# Table of electron affinity and ionisation energy for films with (11-20) faces

Each row of the table is one of 9 films with (11-20) faces. The columns give the electron affinity and ionisation energy. All entries were obtained with PBEsol in VASP 6.6.1. Each crystal structure was first relaxed with PBE. The present values were calculated afterwards.

```
crystal,crystal structure,film,electron affinity (eV),ionisation energy (eV)
CdHgS2(11-20),R3m,8.4 Å,4.76,5.845
BN(11-20),wurtzite,5.1 Å,2.78,6.619
Al2Ga3P5(11-20),R3m,3.9 Å,3.81,5.796
ZnSiAsP(11-20),R3m,7.8 Å,4.85,4.993
TiInAs2(11-20),P3m1,6.3 Å,4.84,4.923
Li2Ga2Se3S(11-20),–,"8 Å, S at the surface",4.42,5.775
AlN(11-20),wurtzite,9.4 Å,2.99,5.894
Si2Ge3Pb(11-20),P3m1,8.3 Å,4.61,4.662
In2Te3(11-20),R-3m,8.6 Å,4.89,4.935
```

Sorted by electron affinity, the table starts with BN(11-20) at 2.78 eV. It ends with In2Te3(11-20) at 4.89 eV. Crystals with a larger electron affinity mostly have a lower ionisation energy. Compare ZnSiAsP(11-20) with Si2Ge3Pb(11-20). ZnSiAsP(11-20) has the larger electron affinity of the two, 4.85 eV against 4.61 eV. Its ionisation energy is still higher, 4.993 eV against 4.662 eV. This pair is an exception. A further exception involves CdHgS2(11-20) and Li2Ga2Se3S(11-20). The electron affinity is 4.76 eV for CdHgS2(11-20) and 4.42 eV for Li2Ga2Se3S(11-20). So CdHgS2(11-20) has the larger electron affinity. Its ionisation energy of 5.845 eV is nevertheless higher than the 5.775 eV of Li2Ga2Se3S(11-20).